### Table of minimum direct gaps, crystals of space group P4/mmm

For 10 crystals of space group P4/mmm I calculated minimum direct gaps with PBE0@PBE. The runs were done in GPAW 26.7.0, and the results are in the table. Before these calculations, all crystal structures were relaxed with PBEsol. The mean atomic mass is not a calculated result. It follows directly from the formula. Caveat: the calculations say nothing about synthesis. Some of these crystals exist only on paper.

```
crystal    minimum direct gap (eV)  mean atomic mass (u)
K4HF3                          6.3                    27
NaLaHf2O6                      6.3                    61
BaCaHf2O6                      6.2                    63
Ba2ZrHfO6                      6.1                    64
LaYGa2O6                       6.0                    46
NaAgCl2                        5.6                    50
Ba2ZrSnO6                      5.1                    58
SrSn2PbO6                      4.8                    63
Na2TaNbO6                      4.6                    42
KLaSn2O6                       4.4                    51
```

With mean atomic mass at 64 u and 63 u, Ba2ZrHfO6 and SrSn2PbO6 are almost equal there, yet their minimum direct gap differs: 6.1 eV against 4.8 eV. I see no consistent connection between mean atomic mass and minimum direct gap in these data.